This brief covers 16 silicon vacancies in crystals that contain silicon. For each, it gives defect formation energy, outward shift of the neighbours and maximum shift of a host atom. The values come from PBEsol calculations run in Quantum ESPRESSO 7.5.

```
crystal     crystal structure                                                                               defect  defect formation energy (eV)  mean outward shift of neighbours (Å)  max. shift of a host atom (Å)
Co3NiSi8                 Cmmm                                 Si vacancy (next to 2 Co and 2 Ni), cell of 23 atoms                          2.68                                 0.007                          0.033
Ta5Si3                 I4/mcm                                          Si vacancy (10-fold site), cell of 31 atoms                          4.42                                -0.016                          0.062
Ti3NbSi4                 Pmmm  Si vacancy (site 2 of 2), −1.2% biaxial strain in the (001) plane, cell of 31 atoms                          2.25                                -0.028                          0.095
NbW2Si5Ge                  Cm                                           Si vacancy (site 5 of 5), cell of 26 atoms                          3.23                                -0.023                          0.119
SiO2                   rutile                                                         Si vacancy, cell of 23 atoms                         14.28                                 0.107                          0.136
W2MoSi4Ge2               Fmm2                      Si vacancy (next to 2 Ge, 3 Mo, 3 Si and 2 W), cell of 26 atoms                          2.70                                -0.003                          0.142
Si3GeO8                  C2/m                                           Si vacancy (site 1 of 2), cell of 35 atoms                         14.48                                 0.109                          0.142
Si                    diamond                                                         Si vacancy, cell of 31 atoms                          3.73                                -0.169                          0.169
NbSi2C3                  P3m1                                           Si vacancy (site 2 of 2), cell of 23 atoms                          5.31                                 0.182                          0.210
Si7C                    P-4m2                                           Si vacancy (site 2 of 4), cell of 31 atoms                          2.44                                -0.386                          0.401
Ba3SrSi8                  R32                                           Si vacancy (site 1 of 2), cell of 23 atoms                          1.10                                 0.026                          0.460
Si5C                    I-4m2                                           Si vacancy (site 1 of 3), cell of 29 atoms                          0.52                                -0.360                          0.526
SiGe7                    P3m1                                                         Si vacancy, cell of 31 atoms                          2.29                                -0.237                          0.588
Zr3W2Si3             P6_3/mcm                                                         Si vacancy, cell of 31 atoms                          3.20                                -0.039                          0.612
Si3N4                    P31c                                           Si vacancy (site 2 of 2), cell of 27 atoms                          8.44                                 0.363                          0.894
CdSiAs2                   R3m                                                         Si vacancy, cell of 27 atoms                         -0.32                                -0.470                          2.048
```

The outward shift of the neighbours and the defect formation energy tend to rise together. Crystals with a larger outward shift of the neighbours mostly have a higher defect formation energy. The Si vacancy in Ba3SrSi8 goes against this trend. Its outward shift of the neighbours is larger than that of the Si vacancy in Si, 0.026 Å against -0.169 Å. Yet its defect formation energy is lower, 1.10 eV against 3.73 eV. For defect formation energy, the Si vacancy in Si3GeO8 leads with 14.48 eV. The Si vacancy in CdSiAs2 comes last with -0.32 eV.